# Results for crystals that contain indium: band gaps

We calculated band gaps for 8 crystals that contain indium. The runs used PBE in CP2K 2026.2. Results are in the table. Geometry relaxation was done with a different method, r2SCAN, before these calculations. Note on the mass column: it is taken from the formula and was not calculated.

```
crystal        structure  band gap (eV)  mean atomic mass (u)
LuAl2InAs4        P4/mmm            0.0                  80.4
InAgSe2            I-42d            0.0                  95.2
Al2In3BN6           P3m1            0.6                  41.1
Sc8Al2GaInN12        P-1            0.8                  31.9
YScInN3             Imm2            1.2                  48.5
Sc2Al3InN6          Amm2            1.6                  30.8
ZnAlInO4            Imma            2.2                  38.7
AlInO3              R-3c            2.2                  38.0
```

The trend is negative. Crystals whose mean atomic mass is higher usually show a smaller band gap. Compare ZnAlInO4 and Sc8Al2GaInN12. Mean atomic mass: 38.7 u and 31.9 u. Band gap: 2.2 eV and 0.8 eV. So ZnAlInO4 has the higher mean atomic mass but the larger band gap.